A table of minimum direct gap and mean nearest-neighbour distance for crystals of three elements

For 8 crystals of three elements, the minimum direct gap and mean nearest-neighbour distance were calculated with PBE+U+D3(BJ) in the unnamed plane-wave code, and the table gathers the results.

| crystal | structure | minimum direct gap (eV) | mean nearest-neighbour distance (Å) |
|---|---|---|---|
| Mg5ZnO6 | P4/mmm | 3.72 | 2.102 |
| Na3AgO2 | R-3m | 1.63 | 2.087 |
| Mg5ZnSe6 | P4/mmm | 0.98 | 2.684 |
| Cu3AgO2 | R-3m | 0.29 | 1.914 |
| WMoSe4 | P-6m2 | 1.09 | 2.529 |
| WMoS4 | P-6m2 | 1.25 | 2.403 |
| Zr3TiO8 | Pmm2 | 3.25 | 2.008 |
| AgAu3O2 | R-3m | 1.10 | 2.076 |

Set against each other, the mean nearest-neighbour distances and minimum direct gaps of these crystals scatter without a clear pattern. A close match in mean nearest-neighbour distance does not guarantee one in minimum direct gap. Mg5ZnO6 (2.102 Å) and Na3AgO2 (2.087 Å) show this, with minimum direct gaps of 3.72 eV and 1.63 eV.